For 14 point defects in crystals that contain aluminium, the distance to the site's neighbours and maximum gap near the Fermi level were calculated with LDA in VASP and collected in the table below.

```
crystal,crystal structure,defect,mean distance to neighbours (Å),max. gap near the Fermi level (eV)
Al2GaInO6,P-3m1,16.7% Cl,2.64,0.7
Al2BiSb,R3m,"Se-doped, cell of 28 atoms",2.60,0.3
GaAlSb2,R3m,"Zn-doped, cell of 28 atoms",2.59,0.4
Al4AsP3,Amm2,"Hg-doped, −1.2% biaxial strain in the (001) plane, cell of 32 atoms",2.51,1.0
Al4GaAs5,Imm2,20% Ge,2.46,0.3
LuAlO3,R32,4.17% P,2.35,1.7
AlCuO2,P6_3/mmc,25% Pb,2.30,0.3
Sc3AlIn2N6,C2/m,16.7% C,2.24,1.1
Sc2Al2InN5,R3m,"Zn-doped, cell of 40 atoms",2.17,1.1
Al2CdS4,I-4,"Si-doped, cell of 35 atoms",2.14,2.7
ScAl2Ga3N6,P3m1,"In-doped, cell of 36 atoms",2.11,2.3
Sc3AlInN5,R3m,"Co-doped, cell of 40 atoms",2.10,1.0
CsAlO2,Fd-3m,"Ge-doped, cell of 32 atoms",1.83,3.7
Al2O3,C2/m,"Ga-doped, cell of 30 atoms",1.82,4.4
```

- In most pairs of crystals, the one with the larger distance to the site's neighbours had the smaller maximum gap near the Fermi level.
- Not every pair followed it. LuAlO3 with 4.17% P had a larger distance to the site's neighbours than Co-doped Sc3AlInN5 (2.35 Å against 2.10 Å), but a maximum gap near the Fermi level of 1.7 eV, which was larger than the 1.0 eV of Co-doped Sc3AlInN5.
- The 4 crystals that contain gallium had a mean distance to the site's neighbours of 2.45 Å, the others one of 2.21 Å.
- The distance to the site's neighbours ranged from 1.82 Å for Ga-doped Al2O3 to 2.64 Å for Al2GaInO6 with 16.7% Cl.